**Calculated effective electron mass, effective hole mass and band gap of crystals of three elements**

We calculate the effective electron mass, effective hole mass and band gap of 10 crystals of three elements. We use MS2 and run the calculations in VASP 6.6.1. The table below shows the results. The geometries are those relaxed with PBE+D3(BJ), not with the method used for the values.

| crystal | electron mass (mₑ) | hole mass (mₑ) | band gap (eV) |
|---|---|---|---|
| YAlO3 (P3m1) | 0.4 | 1.3 | 3.15 |
| W2TeSe3 (P3m1) | 0.4 | 0.9 | 0.83 |
| WMoS4 (P-6m2) | 0.6 | 0.7 | 0.93 |
| MgHgI4 (P2_1/m) | 0.4 | 0.7 | 1.91 |
| Hf3SeS5 (P31m) | 0.6 | 0.6 | 0.91 |
| ZrTiI8 (P2) | 2.8 | 0.6 | 1.28 |
| Hf3Se5S (P31m) | 0.4 | 0.4 | 0.50 |
| ZnPbSe2 (R3m) | 0.2 | 0.4 | 0.77 |
| GaInSe2 (R3m) | 0.1 | 0.2 | 0.69 |
| As2Te2Se (R-3m) | 0.1 | 0.1 | 0.30 |

At the top of the band gap scale stands YAlO3, with 3.15 eV. At the bottom stands As2Te2Se, with 0.30 eV. The effective hole mass and the band gap tend to rise together. A larger effective hole mass usually goes with a larger band gap. An exception is W2TeSe3 against ZrTiI8: W2TeSe3 has the larger effective hole mass of the two (0.9 mₑ against 0.6 mₑ), yet its band gap of 0.83 eV is smaller than that of ZrTiI8 (1.28 eV). Group the crystals. Those that contain selenium (6 of them) average 0.67 eV in band gap. The remaining ones average 1.82 eV.